The density, volume per atom and formation energy of 19 crystals that contain selenium were calculated with PBEsol. The program was VASP. The results are in the table. The mean atomic mass does not come from the calculations. It is found from the formula alone. These calculations do not show whether all of these crystals can be made. Some exist only on paper.

```
crystal	density (g/cm³)	mean atomic mass (u)	volume per atom (Å³)	formation energy (eV/atom)
ZrHfSi2Se2 (Imma)	7.506	80.6	17.8	-1.130
V2TeSe (P-6m2)	6.884	77.1	18.6	-0.295
Cu3AgP4Se4 (Pm)	5.174	61.5	19.7	-0.103
Cd4SeS3 (R-3m)	6.349	78.1	20.4	-0.513
Ag2TeSe (R-3m)	8.119	105.6	21.6	-0.022
MgZn3Se2S2 (Cmm2)	4.250	55.3	21.6	-0.863
MgCu2GeSe4 (I-4)	5.020	67.5	22.3	-0.461
CdCu2SnSe2S2 (Pc)	5.390	72.5	22.3	-0.386
Gd2SeS (R-3m)	7.878	106.4	22.4	-2.079
GaCuSe2 (P6_3/mmc)	5.391	72.8	22.4	-0.192
MgZn3Se4 (P-4m2)	4.777	67.0	23.3	-0.793
Mg3Te2Se (C2/m)	4.716	67.8	23.9	-0.947
Mg4Hg2SeS5 (P3m1)	4.247	61.5	24.0	-0.993
AlAgSe2 (Amm2)	4.942	73.2	24.6	-0.443
Sn2SeS (P4/nmm)	5.782	87.1	25.0	-0.444
Ga4Te2Se3S (Cm)	4.873	80.3	27.4	-0.494
Pb8Se5S3 (Pmmm)	8.125	134.3	27.4	-0.533
In2CdSe3S (P1)	5.276	87.3	27.5	-0.547
CdHg6Te4Se3 (R3m)	7.626	147.4	32.1	-0.188
```

The density and the mean atomic mass mostly rise together. A crystal with a higher density usually has a higher mean atomic mass. The trend has exceptions. One is V2TeSe. Its density is 6.884 g/cm³, above the 5.276 g/cm³ of In2CdSe3S. But its mean atomic mass, 77.1 u, is lower than the 87.3 u of In2CdSe3S.

In2CdSe3S has heavier atoms than V2TeSe, yet it is less dense. The reason is the volume per atom, which is 27.5 Å³ for In2CdSe3S and 18.6 Å³ for V2TeSe. Since density is mean atomic mass divided by this volume, the extra room decides the result. Compare ZrHfSi2Se2 with CdHg6Te4Se3. The density is almost equal, 7.506 g/cm³ and 7.626 g/cm³. But the mean atomic mass is 80.6 u for ZrHfSi2Se2 and 147.4 u for CdHg6Te4Se3.